## Comparing crystals that contain tin by maximum zone-centre phonon frequency without LO shift and volume per atom

The table brings together 10 crystals that contain tin and their maximum zone-centre phonon frequency without LO shift and volume per atom, every figure the result of a calculation with PBE, run in VASP. Whether all of these crystals can be made is a question that calculations of this sort leave open. Some have never existed outside a computer.

```
crystal,structure,"max. phonon at Γ, no LO shift (cm⁻¹)",volume per atom (Å³)
Si4SnC5,P3m1,905,11.60
Mg2TiSnO6,P4mm,827,13.68
KLaSn2O6,Fm-3m,785,13.78
ZnAl6SnN8,Pm,740,11.40
Hf2TiSnO8,P-42m,709,10.99
SnPbO3,Amm2,606,14.37
Si9Sn,R3m,486,21.77
GeSn,R-3m,237,30.34
Cs2SnI4Br2,Imm2,176,46.03
MnAuSn,half-Heusler,151,21.55
```

For volume per atom, Cs2SnI4Br2 sits at the upper end of the table with 46.03 Å³ and Hf2TiSnO8 at the lower end with 10.99 Å³. As a loose trend, the volume per atom is smaller in those crystals whose maximum zone-centre phonon frequency without LO shift is higher. One pair that breaks the pattern is Mg2TiSnO6 and Hf2TiSnO8. Although Mg2TiSnO6 has a higher maximum zone-centre phonon frequency without LO shift (827 cm⁻¹, compared with 709 cm⁻¹ for Hf2TiSnO8), its volume per atom is larger (13.68 Å³, compared with 10.99 Å³). A mean volume per atom of 13.21 Å³ for the 4 crystals that contain oxygen compares with 23.78 Å³ for all the others.